For 10 crystals of space group Pmma that contain oxygen, the band gaps were calculated with SCAN using VASP 6.6.1, and the results are collected in the following table. The geometries were taken from an earlier relaxation with r2SCAN. The column for the mean atomic mass requires no calculation, as its values are determined by the chemical formula alone.

| crystal | mean atomic mass (u) | band gap (eV) |
|---|---|---|
| TiNbO4 | 34.13 | 0.00 |
| Pb2SO | 115.61 | 0.00 |
| InAu3O2 | 122.95 | 0.00 |
| NbWCO | 76.19 | 0.00 |
| Sr2SiGeO6 | 37.19 | 1.58 |
| Ba2SO | 80.68 | 1.70 |
| LaHfNO2 | 72.68 | 1.72 |
| SnSiO4 | 35.13 | 2.97 |
| ZrSiO4 | 30.55 | 4.60 |
| SiGeO4 | 27.45 | 4.69 |

On the whole, the mean atomic mass runs against the band gap, with crystals of larger band gap mostly showing a lower mean atomic mass. A counterexample is provided by Ba2SO, whose band gap of 1.70 eV is larger than the 0.00 eV of TiNbO4, while its mean atomic mass of 80.68 u is higher than that of TiNbO4, which is 34.13 u. Taking the 4 crystals that contain silicon as one group, their mean band gap comes to 3.46 eV, against 0.57 eV for all other crystals in the table.

It should be kept in mind that such calculations say nothing about whether each of these crystals can be made. Some are known only on paper.